### Table of band gap, formation energy, density and volume per atom for crystals that contain barium

Table 1 lists the band gap, formation energy, density and volume per atom of 9 crystals that contain barium. I calculated all values with optB88-vdW in VASP 6.6.1.

```
crystal     structure  band gap (eV)  formation energy (eV/atom)  density (g/cm³)  volume per atom (Å³)
Ba2AgAuBi2      P-3m1           0.00                       -0.79             8.33                33.138
BaAgBi       P6_3/mmc           0.00                       -0.72             7.54                33.360
Ba2LuSbO6       Fm-3m           3.35                       -3.01             7.45                14.866
Ba3Sn2O7       I4/mmm           1.73                       -2.61             6.70                15.724
Ba2LaSbO6       Fm-3m           4.03                       -2.93             6.37                16.451
BaZnO2           Cmcm           2.24                       -2.33             6.21                15.687
BaSrZn2O4        Amm2           2.16                       -2.35             5.86                14.877
BaCd2S3          Cmmm           0.00                       -1.05             4.53                28.015
BaAlSiH          P3m1           0.77                       -0.54             3.77                21.287
```

I observe a general tendency for the band gap to be smaller in crystals whose volume per atom is larger, with some exceptions. This does not hold for Ba2LaSbO6 and BaSrZn2O4. Although Ba2LaSbO6 has the larger volume per atom (16.451 Å³ against 14.877 Å³), its band gap (4.03 eV) is larger than that of BaSrZn2O4 (2.16 eV).